Listed below are 17 crystals of space group P4/mmm together with their density and mean nearest-neighbour distance, as calculated with SevenNet-l3i5 using SevenNet 0.13.0. The mean atomic mass in the table is not a calculated result but follows directly from the chemical formula.

```
crystal     density (g/cm³)  mean nearest-neighbour distance (Å)  mean atomic mass (u)
TiTaC2                9.751                                 2.20                  63.2
SrCrO2                4.963                                 2.20                  42.9
Na4MnSN2              2.787                                 2.31                  25.9
MnCdTe2               6.518                                 2.99                 105.6
CsNaAu2               7.287                                 3.20                 137.5
AlNi2Cu               7.521                                 2.49                  52.0
Sr3Hf2SnO9            6.927                                 2.23                  58.8
ZnRu2Ge              10.005                                 2.62                  85.0
Ba2TaAlO6             7.223                                 2.15                  57.9
La2TiFeO6             6.338                                 2.11                  47.8
CaZr2SnO6             4.975                                 2.25                  43.7
LiNb2BiO6             6.251                                 2.18                  49.8
CaCoO2                4.452                                 2.09                  32.8
InCu6Sn               8.856                                 2.73                  76.9
NbRuN2                8.580                                 2.19                  55.5
MnFePd6              10.434                                 2.75                  93.7
GaInTe2               6.280                                 3.07                 109.9
```

A crystal with a higher mean atomic mass usually also has a larger mean nearest-neighbour distance, with some exceptions. The comparison of Ba2TaAlO6 with Na4MnSN2 departs from the trend: the mean atomic mass is 57.9 u for Ba2TaAlO6 and 25.9 u for Na4MnSN2, but the mean nearest-neighbour distance is 2.15 Å and 2.31 Å, so Ba2TaAlO6 has the smaller value. Among these crystals, CsNaAu2 has the largest mean nearest-neighbour distance, at 3.20 Å, and CaCoO2 the smallest, at 2.09 Å.

The calculations say nothing about whether these crystals can all be made. Some of them exist only on paper.